Calculated with PBEsol in the unnamed plane-wave code, the minimum direct gap, volume per atom and effective electron mass of 13 crystals of space group P2 are collected in the table below.

```
crystal      minimum direct gap (eV)  volume per atom (Å³)  electron mass (mₑ)
Zn2TeSe                        0.433                22.568                 0.1
SiSn2PbO8                      0.855                11.207                 0.2
SiGeSn2O8                      2.056                10.095                 0.2
HfSiSn2O8                      2.476                10.877                 0.3
SnCO4                          1.791                10.643                 0.4
SiGeO4                         4.260                13.167                 0.5
GeCO4                          3.842                10.147                 0.6
Na6WPbO8                       1.836                12.616                 0.6
HfSiSnO6                       3.477                19.988                 0.8
TiSi3Sn2O12                    3.435                15.102                 0.8
GaCuW2O8                       0.608                10.629                 1.6
MgTa2SiO8                      3.663                10.130                 1.7
Sc2TaNbO8                      3.724                11.527                 2.0
```

Volume per atom ranges from 10.095 Å³ for SiGeSn2O8 to 22.568 Å³ for Zn2TeSe. Volume per atom shows no clear dependence on effective electron mass here.